Calculated maximum zone-centre phonon frequency without LO shift and mean nearest-neighbour distance for crystals of the ReO3 type

Here are 8 crystals of the ReO3 type with their maximum zone-centre phonon frequency without LO shift and mean nearest-neighbour distance. The values come from PET-MAD-S 1.6 calculations run in UPET.

\begin{tabular}{lrr}
\hline
crystal & max. phonon at Γ, no LO shift (cm⁻¹) & mean nearest-neighbour distance (Å) \\
\hline
InF3 & 559.96 & 2.0660 \\
MoO3 & 525.65 & 1.8958 \\
WO3 & 552.51 & 1.8978 \\
WSe3 & 233.43 & 2.4448 \\
AlF3 & 667.99 & 1.7995 \\
Cu3N & 679.56 & 1.8868 \\
SbF3 & 130.75 & 2.2011 \\
WS3 & 355.96 & 2.3309 \\
\hline
\end{tabular}

The mean nearest-neighbour distance ranges from 1.7995 Å for AlF3 up to 2.4448 Å for WSe3. The maximum zone-centre phonon frequency without LO shift and the mean nearest-neighbour distance tend to move in opposite directions here. Where the maximum zone-centre phonon frequency without LO shift is higher, the mean nearest-neighbour distance is usually smaller.

InF3 and MoO3 go against it. The maximum zone-centre phonon frequency without LO shift of InF3 is higher than that of MoO3 (559.96 cm⁻¹ and 525.65 cm⁻¹), but the mean nearest-neighbour distance of InF3 is larger: 2.0660 Å compared with 1.8958 Å. For WO3 1.8978 Å, WS3 2.3309 Å, WSe3 2.4448 Å, where only one element is replaced by the next one down its group, the mean nearest-neighbour distance increases steadily.